The table lists 10 point defects in crystals that contain selenium. For each, it gives the outward shift of the neighbours and maximum gap near the Fermi level. All values were calculated with PBE+D3(BJ) in GPAW 26.7.0.

| crystal | crystal structure | defect | mean outward shift of neighbours (Å) | max. gap near the Fermi level (eV) |
|---|---|---|---|---|
| Ga3InSe4 | P3m1 | Ga vacancy (site 3 of 3), cell of 31 atoms | -0.44 | 0.43 |
| Al2SeS | P-6m2 | Se vacancy, cell of 31 atoms | -0.26 | 0.82 |
| Ga4Se3S | P3m1 | Se vacancy (site 3 of 3), cell of 31 atoms | -0.22 | 0.36 |
| GaSe | P6_3/mmc | Se vacancy, cell of 31 atoms | -0.21 | 0.35 |
| GaInSeS | P-6m2 | Ga-on-In antisite, cell of 32 atoms | -0.14 | 0.70 |
| Ga2In2SeS3 | P3m1 | Ga-on-In antisite (next to 1 In and 3 Se), +1.5% biaxial strain in the (0001) plane, cell of 32 atoms | -0.13 | 0.60 |
| WMoSe2S2 | P3m1 | W-on-Mo antisite, cell of 24 atoms | 0.00 | 0.72 |
| Sn2Se3S | C2/m | Se vacancy (site 2 of 3), cell of 23 atoms | 0.03 | 0.41 |
| ZrSe2 | CdI2 type | Zr vacancy, +0.75% biaxial strain in the (0001) plane, cell of 26 atoms | 0.04 | 0.48 |
| GaIn3TeSe3 | P3m1 | In-on-Ga antisite, cell of 32 atoms | 0.12 | 0.31 |

The Se vacancy in Al2SeS has the largest maximum gap near the Fermi level in the table, at 0.82 eV. The In-on-Ga antisite in GaIn3TeSe3 has the smallest, at 0.31 eV. The maximum gap near the Fermi level and the outward shift of the neighbours show no clear relation in this table. Group the crystals by whether they contain sulfur. The 6 that do average 0.60 eV in maximum gap near the Fermi level. The others average 0.39 eV.